**Computed lattice parameter a, Young's modulus, elastic constant C12 and formation energy of crystals of space group F-43m that contain silicon**

In the following table you will find 6 crystals of space group F-43m that contain silicon together with their lattice parameter a, Young's modulus, elastic constant C12 and formation energy. All of these numbers were calculated with PBE in the unnamed code.

| crystal | a (Å) | Young's modulus (GPa) | C12 (GPa) | formation energy (eV/atom) |
|---|---|---|---|---|
| Na2CdSi | 6.967 | 38.65 | 23.9 | 0.035 |
| Ti2CoSi | 6.020 | 154.19 | 117.4 | -0.360 |
| MnAlCoSi | 5.638 | 287.72 | 138.7 | -0.434 |
| MnAlNiSi | 5.678 | 226.94 | 151.1 | -0.386 |
| Mn2CoSi | 5.618 | 263.61 | 179.0 | -0.373 |
| CoW2Si | 6.063 | 156.05 | 218.0 | 0.127 |

- The highest formation energy in the table belongs to CoW2Si, at 0.127 eV/atom, and the lowest to MnAlCoSi, at -0.434 eV/atom.
- As a tendency, the lattice parameter a and the formation energy rise together in this table.
- Compare Na2CdSi with CoW2Si. Although Na2CdSi has the larger lattice parameter a, 6.967 Å against 6.063 Å, its formation energy of 0.035 eV/atom is lower than that of CoW2Si, 0.127 eV/atom.